## Calculated distance to the site's neighbours, substitution energy and maximum gap near the Fermi level for cobalt-doped crystals

We consider 9 cobalt-doped crystals. Their distance to the site's neighbours, substitution energy and maximum gap near the Fermi level were calculated with the unnamed code at the PBEsol level and are listed below.

```
crystal     crystal structure                      defect  mean distance to neighbours (Å)  substitution energy (eV)  max. gap near the Fermi level (eV)
ZnGa2O4                spinel  Co-doped, cell of 28 atoms                            1.926                     2.212                                1.29
Ti2Pt2SiGe              P-4m2  Co-doped, cell of 24 atoms                            2.423                     1.038                                0.85
AlAgO2               P6_3/mmc  Co-doped, cell of 32 atoms                            1.918                     4.838                                1.15
AlGaO3                    R-3  Co-doped, cell of 40 atoms                            2.020                     3.539                                1.51
ZnS                    P6_3mc  Co-doped, cell of 32 atoms                            2.258                     1.677                                0.65
Zr2InPd2Sb              I-42d  Co-doped, cell of 24 atoms                            2.639                     0.855                                0.55
AlGa2InO6                  Cm  Co-doped, cell of 30 atoms                            1.857                     3.364                                0.66
GaN               zinc blende  Co-doped, cell of 32 atoms                            1.935                     3.194                                0.95
CuPN2                   I-42d  Co-doped, cell of 32 atoms                            1.824                     2.693                                1.49
```

The highest substitution energy is found for Co-doped AlAgO2 and the lowest for Co-doped Zr2InPd2Sb. As the distance to the site's neighbours increases, the substitution energy mostly decreases. An exception is Co-doped AlGaO3. Its distance to the site's neighbours of 2.020 Å exceeds the 1.824 Å of Co-doped CuPN2, but its substitution energy, 3.539 eV, is higher than that of Co-doped CuPN2, 2.693 eV. Co-doped AlAgO2 and Co-doped GaN have nearly the same distance to the site's neighbours (1.918 Å and 1.935 Å) but clearly different substitution energies: 4.838 eV and 3.194 eV. A mean substitution energy of 3.914 eV is found for the 3 crystals that contain aluminium, compared with 1.945 eV for the rest. Defect energies are given for neutral defects, with atoms exchanged with the pure elements.